For 10 crystals with the half-Heusler structure that contain bismuth, the elastic constant C12 and minimum optical phonon frequency were determined by calculation. The method was PET-OMat-S and the code was UPET.

```
crystal  C12 (GPa)  min. optical phonon at Γ (cm⁻¹)
LaNiBi       24.03                              115
LiCeBi       27.77                              107
LiSnBi       35.26                               91
YNiBi        39.96                              143
YPdBi        50.30                              121
YPtBi        53.72                              108
DyPtBi       58.15                              110
TiCoBi       72.27                              201
NbFeBi       92.06                              175
VFeBi        96.62                              181
```

In broad terms, the minimum optical phonon frequency tends to be higher where the elastic constant C12 is higher. One exception is DyPtBi relative to YNiBi. The elastic constant C12 is 58.15 GPa for DyPtBi and 39.96 GPa for YNiBi, but the minimum optical phonon frequency of DyPtBi, 110 cm⁻¹, is lower than the 143 cm⁻¹ of YNiBi.

A monotonic increase in the elastic constant C12 is found for YNiBi 39.96 GPa, YPdBi 50.30 GPa, YPtBi 53.72 GPa, whose members differ by one element from the same group. The elastic constant C12 is highest for VFeBi, at 96.62 GPa, and lowest for LaNiBi, at 24.03 GPa.